### Table of band gap and effective electron mass for crystals that contain silver

Calculations with AM05 in VASP 6.6.1 give the band gap and effective electron mass of the 7 crystals that contain silver shown in the table. The geometries used here come from an earlier relaxation with PBEsol. The mean atomic mass is not a result of the calculations. It follows directly from the chemical formula.

| crystal | structure | band gap (eV) | mean atomic mass (u) | electron mass (mₑ) |
|---|---|---|---|---|
| Na2Al3AgO6 | C2/c | 2.13 | 28 | 0.41 |
| Cs3KAg4O4 | Imm2 | 1.54 | 78 | 0.45 |
| K2Ag4IBrCl4 | Pm | 2.04 | 72 | 0.45 |
| CsKAg4IBrCl4 | Pm | 2.19 | 79 | 0.48 |
| CsKAg2O2 | Immm | 1.59 | 70 | 0.49 |
| CsK3Ag4O4 | Imm2 | 1.55 | 62 | 0.54 |
| Al2TlAgF8 | I4/mmm | 3.04 | 43 | 1.55 |

At one end of the effective electron mass range stands Al2TlAgF8 with 1.55 mₑ. At the other end stands Na2Al3AgO6 with 0.41 mₑ. Within this set, the band gap does not follow the effective electron mass in any clear way. For the 4 entries that contain oxygen, the effective electron mass averages 0.47 mₑ. For all other entries it averages 0.83 mₑ.